This table gives calculated lattice parameter c, minimum optical phonon frequency and maximum zone-centre phonon frequency without LO shift for 12 crystals of space group R3c. All values come from SevenNet-0+D3(BJ) calculations that we run in SevenNet.

| crystal | c (Å) | min. optical phonon at Γ (cm⁻¹) | max. phonon at Γ, no LO shift (cm⁻¹) |
|---|---|---|---|
| LiNbO3 | 13.999 | 135.4 | 847.37 |
| MgTiO3 | 13.789 | 221.6 | 765.53 |
| LuAlO3 | 12.832 | 107.4 | 750.84 |
| ZrCdO3 | 14.625 | 87.0 | 725.78 |
| ScAlO3 | 13.224 | 233.8 | 715.87 |
| AlGaO3 | 13.257 | 177.5 | 703.70 |
| AlInO3 | 13.372 | 139.7 | 669.75 |
| NaNbS3 | 17.283 | 70.9 | 467.07 |
| NaTaS3 | 16.998 | 62.4 | 461.12 |
| LiNbS3 | 17.340 | 65.7 | 451.05 |
| NaVS3 | 16.420 | 75.2 | 448.62 |
| NaSbS3 | 16.672 | 62.2 | 303.77 |

- At 17.340 Å, the lattice parameter c of LiNbS3 is the largest lattice parameter c in the table. The smallest lattice parameter c belongs to LuAlO3, with 12.832 Å.
- As a rule, the table shows a lower minimum optical phonon frequency for crystals whose lattice parameter c is larger.
- Compared with LuAlO3, MgTiO3 goes against the trend. It has a larger lattice parameter c, 13.789 Å instead of 12.832 Å, and still its minimum optical phonon frequency of 221.6 cm⁻¹ is higher than the 107.4 cm⁻¹ of LuAlO3.
- With a lattice parameter c of 13.224 Å for ScAlO3 and 13.372 Å for AlInO3, the two crystals are almost equal in this respect, yet the minimum optical phonon frequency is 233.8 cm⁻¹ for ScAlO3 and 139.7 cm⁻¹ for AlInO3.